For 10 crystals of space group Cm that contain tin, the densities of states near the Fermi level were calculated at the PBE level using GPAW 26.7.0. The results are collected in the following table. The mean atomic mass column is derived from the formula of each crystal, not calculated.

| crystal | DOS within 0.2 eV of the Fermi level (states/eV per atom) | mean atomic mass (u) |
|---|---|---|
| Si4GeSn3 | 0.03 | 67.6 |
| Ge7Sn | 0.04 | 78.4 |
| Si3GeSn2 | 0.09 | 65.7 |
| Ge3Sn5Pb2 | 0.14 | 122.6 |
| Si2Ge2SnC | 0.17 | 55.4 |
| GeSn3C6 | 0.24 | 50.1 |
| Si2SnPb5 | 0.24 | 151.4 |
| Ta3Ge3SnC | 0.38 | 111.4 |
| Ga2Pd3Sn2 | 0.42 | 99.4 |
| Ni3Cu2Sn2 | 0.62 | 77.2 |

The density of states near the Fermi level is highest for Ni3Cu2Sn2 and lowest for Si4GeSn3, at 0.62 states/eV per atom and 0.03 states/eV per atom respectively. The density of states near the Fermi level and the mean atomic mass show no clear relation in this table. For the 7 entries that contain germanium, the density of states near the Fermi level averages 0.16 states/eV per atom. For all other entries it averages 0.43 states/eV per atom.